**Computed minimum direct gap, minimum optical phonon frequency, effective electron mass and refractive index for crystals of three elements**

Using PBEsol in VASP 6.6.1, we calculated the minimum direct gap, minimum optical phonon frequency, effective electron mass and refractive index of 21 crystals of three elements, and the results are listed below.

```
crystal         structure  minimum direct gap (eV)  min. optical phonon at Γ (cm⁻¹)  electron mass (mₑ)  long-wavelength refractive index
Zn2SeS             Pmn2_1                      1.5                               49                 0.1                             2.573
AlBiO3   cubic perovskite                      1.9                             -164                 0.2                             2.857
CaZn3O4              R-3m                      1.6                               89                 0.2                             2.236
Al3InN4                Pm                      2.1                              131                 0.2                             2.294
GaHO2                Pnma                      3.6                              108                 0.3                             1.946
Cs3RbI4             Im-3m                      3.5                               25                 0.3                             1.860
Al5C3N           P6_3/mmc                      2.1                               87                 0.3                             2.695
BeSiN2              I-42d                      3.4                              433                 0.4                             2.148
LuAlO3           P6_3/mmc                      3.8                               79                 0.4                             1.975
Mg2SnS3             P-3m1                      1.4                               75                 0.4                             2.920
Mg2SiO4            spinel                      4.9                              202                 0.4                             1.749
NaLiCl2            P4/mmm                      5.5                               47                 0.4                             1.663
NaHS               Pmc2_1                      3.0                               20                 0.4                             1.634
Hf2GeN4            P2_1/m                      1.6                               56                 0.4                             2.558
AlPSe4                I-4                      1.5                               55                 0.5                             2.703
LaAlO3             I4/mcm                      3.6                              -27                 0.5                             2.182
LiScO2           P4_12_12                      4.3                               81                 0.6                             1.862
Na2CO3               C2/m                      4.0                              -72                 0.6                             1.542
KScO2            I4_1/amd                      2.6                             -313                 0.8                             2.083
Hf3TiO8             P-43m                      3.5                              105                 2.1                             2.354
Cs2PdF6             Fm-3m                      2.3                               60                 3.1                             1.544
```

At the top end of the refractive index range sits Mg2SnS3 with 2.920, and at the bottom end sits Na2CO3 with 1.542. On the whole, refractive index and minimum direct gap pull in opposite directions here: where the refractive index is higher, the minimum direct gap is usually smaller. Exceptions exist. Take LuAlO3: its refractive index, 1.975, is higher than that of Cs2PdF6, 1.544. Yet its minimum direct gap, 3.8 eV, is larger than that of Cs2PdF6, 2.3 eV. On average, the refractive index is 1.613 for the 3 crystals that contain sodium, and 2.252 for the others. The table lists phonon frequencies. Those with a minus sign are imaginary, so a structure that has one is not stable in this form.